# Calculated densities of states near the Fermi level of crystals of space group C222

We calculated the densities of states near the Fermi level of 14 crystals of space group C222 with r2SCAN, using VASP, and the results are given below. Structural relaxation had been done separately, with PBEsol. The mean atomic mass was not a calculated result but followed from the formula.

| crystal | DOS within 0.2 eV of the Fermi level (states/eV per atom) | mean atomic mass (u) |
|---|---|---|
| CdNiBi8 | 0.513 | 184 |
| CdNiPb8 | 0.501 | 183 |
| AuSn8Sb | 0.448 | 127 |
| CdNiSn8 | 0.446 | 112 |
| In8AuPd | 0.419 | 122 |
| In8CdNi | 0.408 | 109 |
| In8CdAu | 0.383 | 123 |
| Ti2NbO6 | 0.373 | 32 |
| CdNiGe8 | 0.370 | 75 |
| Ta3Si2Ge4 | 0.353 | 99 |
| AuPdSn8 | 0.340 | 125 |
| Ta2WSi6 | 0.263 | 79 |
| Ti2WSi6 | 0.261 | 50 |
| TiTa2Si6 | 0.220 | 64 |

On the whole, the density of states near the Fermi level rose with the mean atomic mass, though not in every case. This did not hold for AuPdSn8 and In8CdNi. AuPdSn8 had a higher mean atomic mass (125 u, against 109 u for In8CdNi), and yet its density of states near the Fermi level was lower: 0.340 states/eV per atom against 0.408 states/eV per atom. The tendency also failed for Ta2WSi6 and Ti2NbO6. Here Ta2WSi6 was the crystal with the higher mean atomic mass, 79 u compared with 32 u, and still its density of states near the Fermi level was lower than that of Ti2NbO6: 0.263 states/eV per atom against 0.373 states/eV per atom. At the top of the range in density of states near the Fermi level stood CdNiBi8 with 0.513 states/eV per atom, and at the bottom TiTa2Si6 with 0.220 states/eV per atom. For the crystals that contain silicon, 4 in all, the mean density of states near the Fermi level came to 0.274 states/eV per atom. The others averaged 0.420 states/eV per atom. In the series CdNiGe8 0.370 states/eV per atom, CdNiSn8 0.446 states/eV per atom, CdNiPb8 0.501 states/eV per atom, where one element moved down its group, the density of states near the Fermi level rose at each step.